Listed below are the maximum atomic spin moment and degree of spin polarisation near the Fermi level of 8 crystals that contain palladium. The values were calculated with Quantum ESPRESSO at the PBE level. Mean atomic masses were obtained from the formulae rather than from the calculations.

| crystal | mean atomic mass (u) | max. spin moment of an atom (μB) | degree of spin polarisation (%) |
|---|---|---|---|
| Ni2Pd (P6_3/mmc) | 74.60 | 0.8 | 78 |
| Fe2Ni2PdPt3 (Pmm2) | 115.09 | 3.2 | 55 |
| FeNi4Pd2Pt (P4mm) | 87.32 | 3.0 | 64 |
| Ni3Pd (C2/m) | 70.62 | 0.8 | 80 |
| CoPd (Fd-3m) | 82.68 | 2.0 | 73 |
| CoPd (CsCl type) | 82.68 | 2.1 | 89 |
| Mn2Fe2Ni3Pd (Pmmm) | 63.01 | 3.4 | 56 |
| InCoAgPd3 (P3m1) | 100.15 | 2.1 | 62 |

In most cases, the degree of spin polarisation near the Fermi level is lower where the maximum atomic spin moment is larger. An exception is provided by CoPd (CsCl type) and Ni2Pd: CoPd (CsCl type) has the larger maximum atomic spin moment (2.1 μB against 0.8 μB), yet its degree of spin polarisation near the Fermi level is higher (89 % against 78 %). Among the crystals listed, CoPd (CsCl type) exhibits the highest degree of spin polarisation near the Fermi level, at 89 %, while Fe2Ni2PdPt3 exhibits the lowest, at 55 %.